This table holds the mean nearest-neighbour distance and effective hole mass of 16 crystals of three elements, calculated with r2SCAN+D3(BJ)-ATM in the unnamed plane-wave code.

| crystal | mean nearest-neighbour distance (Å) | hole mass (mₑ) |
|---|---|---|
| Na3AuI4 (R-3m) | 3.1344 | 0.97 |
| LaLuSe3 (Pnma) | 2.7995 | 0.41 |
| GaInTe2 (P6_3mc) | 2.6847 | 0.20 |
| MoTeSe (Pnma) | 2.5907 | 1.24 |
| GaIn3Se4 (Cm) | 2.5709 | 0.25 |
| GaInSe2 (R3m) | 2.5560 | 0.26 |
| Zn4TeSe3 (P3m1) | 2.4659 | 0.31 |
| SrMgO2 (P4/mmm) | 2.3921 | 1.06 |
| Al3AsP2 (Cmc2_1) | 2.3776 | 0.42 |
| Zn3BeS4 (P-43m) | 2.2046 | 0.48 |
| LaNbO4 (P-4m2) | 2.1532 | 5.78 |
| LuGaO3 (R-3c) | 1.9960 | 1.44 |
| Sc3GaO6 (R3) | 1.9894 | 1.40 |
| TiSiC2 (R3m) | 1.9251 | 1.36 |
| Te2H16C11 (P-1) | 1.2017 | 1.15 |
| H16C11S2 (P-1) | 1.1779 | 2.11 |

LaNbO4 has the largest effective hole mass in the table, 5.78 mₑ, and GaInTe2 has the smallest effective hole mass, 0.20 mₑ. Sorting by mean nearest-neighbour distance roughly reverses the order by effective hole mass, since larger mean nearest-neighbour distances tend to come with smaller effective hole masses.

I note Na3AuI4 against GaInSe2 as an exception: the mean nearest-neighbour distance is 3.1344 Å vs. 2.5560 Å, so the mean nearest-neighbour distance of Na3AuI4 is larger, while its effective hole mass, 0.97 mₑ, is larger than the 0.26 mₑ I get for GaInSe2. MoTeSe and Al3AsP2 also go against the trend: MoTeSe has the larger mean nearest-neighbour distance (2.5907 Å against 2.3776 Å), yet its effective hole mass is larger, 1.24 mₑ against 0.42 mₑ for Al3AsP2. Averaged over the 4 crystals that contain oxygen, the effective hole mass is 2.42 mₑ. For the rest it is 0.76 mₑ.